## Minimum direct gap and ionisation energy in a set of films with (11-20) faces

This table gives calculated values of the minimum direct gap and ionisation energy for 9 films with (11-20) faces, with every calculation done in GPAW 26.7.0 at the PBEsol+D3 level. The crystal structures used here had already been relaxed with PBEsol before these calculations were carried out.

```
crystal,crystal structure,film,minimum direct gap (eV),ionisation energy (eV)
Ga3AsP2(11-20),P3m1,5.8 Å,0.550,5.3
In2SbAs(11-20),R3m,6.7 Å,0.562,4.7
In2BAs3(11-20),P3m1,8.0 Å,0.873,4.8
AlGaInAs3(11-20),P3m1,8.2 Å,1.294,5.1
Zn2Cd2TeS3(11-20),P3m1,6.1 Å,1.894,5.6
Ga2InP3(11-20),P3m1,3.9 Å,1.977,5.6
AlGaPN(11-20),P3m1,3.5 Å,2.502,5.7
Cd2PI(11-20),P3m1,4.3 Å,2.564,5.7
BeO(11-20),wurtzite,6.7 Å,6.487,7.0
```

The ionisation energy and the minimum direct gap appear to be linked, since a higher ionisation energy generally comes with a larger minimum direct gap in this set. Not all crystals fit this pattern, as the case of Ga3AsP2(11-20) and In2BAs3(11-20) shows: the ionisation energy of Ga3AsP2(11-20) is higher (5.3 eV against 4.8 eV), while its minimum direct gap is smaller (0.550 eV against 0.873 eV).

If the table is split into the 4 crystals that contain arsenic and the others, the mean minimum direct gap is 0.820 eV for the first group and 3.085 eV for the second. Of all the crystals in the table, BeO(11-20) has the largest minimum direct gap at 6.487 eV, while Ga3AsP2(11-20) has the smallest minimum direct gap at 0.550 eV.